### Crystals of space group R3, density and volume per atom

This table holds calculated density and volume per atom for 13 crystals of space group R3. The method was CHGNet 0.3.0, and the program was the chgnet package. Mean atomic mass needs no calculation and is derived from the formula.

```
crystal	density (g/cm³)	mean atomic mass (u)	volume per atom (Å³)
Al3GaO6	4.53	24.67	9.035
Ti3VO6	4.52	29.05	10.665
ScAlGa2O6	5.05	30.74	10.102
AlGa3O6	5.69	33.21	9.685
Ti2FeRuO6	5.38	34.86	10.764
ScAlGaInO6	5.37	35.25	10.896
InNi2PO6	5.95	35.92	10.028
Zn2SiSnO6	6.06	37.35	10.237
LaLuAl2O6	7.16	46.38	10.762
KLiTa2O6	6.49	50.39	12.885
Ga2InBiO6	7.52	55.92	12.354
GaHgSn2O6	7.88	60.37	12.724
AlGaIn2Se6	5.51	80.02	24.107
```

At the ends of the density range stand Ti3VO6, with 4.52 g/cm³, and GaHgSn2O6, with 7.88 g/cm³. Where the density is higher, the mean atomic mass is mostly higher too. The tendency fails for LaLuAl2O6 and AlGaIn2Se6: density 7.16 g/cm³ against 5.51 g/cm³, mean atomic mass 46.38 u against 80.02 u. The crystal with the higher density, LaLuAl2O6, has the lower mean atomic mass. The volume per atom of AlGaIn2Se6, 24.107 Å³, exceeds that of LaLuAl2O6, 10.762 Å³, enough to make AlGaIn2Se6 the less dense of the two although its atoms are heavier. AlGa3O6 and ScAlGaInO6 are also an exception: AlGa3O6 has the higher density (5.69 g/cm³ against 5.37 g/cm³), yet its mean atomic mass is lower (33.21 u against 35.25 u). Although the atoms of ScAlGaInO6 are heavier than those of AlGa3O6, ScAlGaInO6 is less dense. The reason is the volume per atom, 10.896 Å³ for ScAlGaInO6 against 9.685 Å³ for AlGa3O6.

These calculations do not show whether all of these crystals can be made, and some exist only on paper.